**Change in volume per atom and distance to the site's neighbours for a set of point defects in crystals that contain indium: calculated values**

The following table contains 9 point defects in crystals that contain indium. For each, the change in volume per atom and distance to the site's neighbours were computed with PET-OMat-S in UPET.

\begin{tabular}{lrrrr}
\hline
crystal & crystal structure & defect & change in volume (\%) & mean distance to neighbours (Å) \\
\hline
Sc3In & P6\_3/mmc & 25\% Pb & 0.590 & 3.2148 \\
GaIn4As5 & Imm2 & 10\% Sn & 2.237 & 2.8046 \\
AlGaIn3P5 & R3m & 16.7\% Pb & 2.287 & 2.7502 \\
AlIn2As3 & P3m1 & Ge-doped, cell of 48 atoms & 0.061 & 2.6182 \\
GaInAsP & Cm & S-doped, cell of 24 atoms & -0.468 & 2.6019 \\
Na5In3O4 & Pmm2 & 11.1\% Pb & 1.649 & 2.5859 \\
Ti2InN & P6\_3/mmc & Hf-doped, cell of 32 atoms & 1.148 & 2.1881 \\
Al3InN4 & P3m1 & 12.5\% C & 0.993 & 2.1238 \\
In2Ge2O7 & C2/m & 4.76\% N & 0.101 & 1.8266 \\
\hline
\end{tabular}

Of the crystals in the table, Sc3In with 25% Pb has the largest distance to the site's neighbours at 3.2148 Å, and In2Ge2O7 with 4.76% N the smallest at 1.8266 Å. The change in volume per atom and the distance to the site's neighbours do not appear to be related in any systematic way here.